This table contains calculated maximum zone-centre phonon frequency without LO shift, refractive index and minimum direct gap for 12 crystals that contain nitrogen. Method: r2SCAN. Code: unnamed code.

```
crystal	structure	max. phonon at Γ, no LO shift (cm⁻¹)	long-wavelength refractive index	minimum direct gap (eV)
Hf2SN2	P6_3/mmc	644.3	2.815	2.337
Zr2SN2	P6_3/mmc	646.7	2.930	1.973
Y2Sc3GaN6	R3	655.0	2.519	2.308
ScGa5N6	R3	693.5	2.375	2.636
ScAl3N4	Pm-3m	724.0	2.442	2.582
ScAl2GaN4	Pm	733.4	2.261	3.885
Al2GaInN4	Pm	739.2	2.268	2.115
GaAlN2	C2/m	750.9	2.422	2.868
Ga4CN2O	I-42m	781.5	2.405	2.090
Cd2SiGeN4	I-4	857.2	2.384	2.044
Al2GaN3	P6_3mc	865.9	2.136	3.755
BN	wurtzite	1144.8	2.112	8.989
```

BN has the highest maximum zone-centre phonon frequency without LO shift in the table, 1144.8 cm⁻¹. The lowest is that of Hf2SN2, 644.3 cm⁻¹. The table shows a broad inverse relation between maximum zone-centre phonon frequency without LO shift and refractive index: a higher maximum zone-centre phonon frequency without LO shift usually accompanies a lower refractive index. Counter to this, GaAlN2 combines a higher maximum zone-centre phonon frequency without LO shift than ScGa5N6 (750.9 cm⁻¹ against 693.5 cm⁻¹) with a higher refractive index (2.422 against 2.375).